Below are the formation energy, band gap and density of 9 crystals that contain zirconium, each calculated with PBEsol using the unnamed code.

```
crystal     structure  formation energy (eV/atom)  band gap (eV)  density (g/cm³)
Zr3W3Sb2          R32                       −0.06          0.000            12.00
Zr2TaGe2       P4/mbm                       −0.80          0.000             9.43
ZrTiGePbO6       Pmm2                       −2.37          1.653             6.38
ZrHf3S8          Amm2                       −1.38          0.585             6.17
Zr2NbVO8          I-4                       −2.97          0.000             5.88
BaSr2Zr3O9      P-3m1                       −3.34          3.250             5.67
Zr2WMoO10          Cm                       −2.58          0.765             5.43
Zr4Sb4C        I4/mmm                        0.03          0.000             5.34
MgZrO3            R3c                       −3.17          4.768             4.75
```

As a rule, the band gap is smaller where the formation energy is higher, with some exceptions. I note an exception in ZrHf3S8 and Zr2NbVO8. The formation energy is −1.38 eV/atom for ZrHf3S8 and −2.97 eV/atom for Zr2NbVO8, and the band gap is 0.585 eV and 0.000 eV, so the band gap of ZrHf3S8 is larger. Averaged over the 5 crystals that contain oxygen, the band gap is 2.087 eV, against 0.146 eV for the rest.